Table of mean nearest-neighbour distance, minimum direct gap and effective electron mass for crystals that contain titanium

I calculated the mean nearest-neighbour distance, minimum direct gap and effective electron mass of 8 crystals that contain titanium with PBE, using VASP 6.6.1, and collected the results in the table below.

```
crystal        structure  mean nearest-neighbour distance (Å)  minimum direct gap (eV)  electron mass (mₑ)
SrSc2TiO6            R32                                1.976                      2.3                 1.1
HfTiO4              Pmmn                                1.981                      2.3                 1.0
LaTi2AuO6         P4/mmm                                2.107                      1.7                 0.4
BaCaZrTiO6         F-43m                                2.168                      2.4                 0.6
Ba3ZrTi2O9          Cmmm                                2.177                      2.1                 0.7
Ba3Ti2SnO9        P4/mmm                                2.186                      2.0                 0.7
TiSn3S8             R-3m                                2.526                      0.6                 0.6
TiRuTe      half-Heusler                                2.656                      1.2                 0.7
```

On the whole, a larger mean nearest-neighbour distance goes with a smaller minimum direct gap in this table. This does not hold for Ba3ZrTi2O9 and LaTi2AuO6: Ba3ZrTi2O9 has the larger mean nearest-neighbour distance of the two, 2.177 Å against 2.107 Å, and still the larger minimum direct gap, 2.1 eV against 1.7 eV. The mean nearest-neighbour distance is largest for TiRuTe, at 2.656 Å, and smallest for SrSc2TiO6, at 1.976 Å.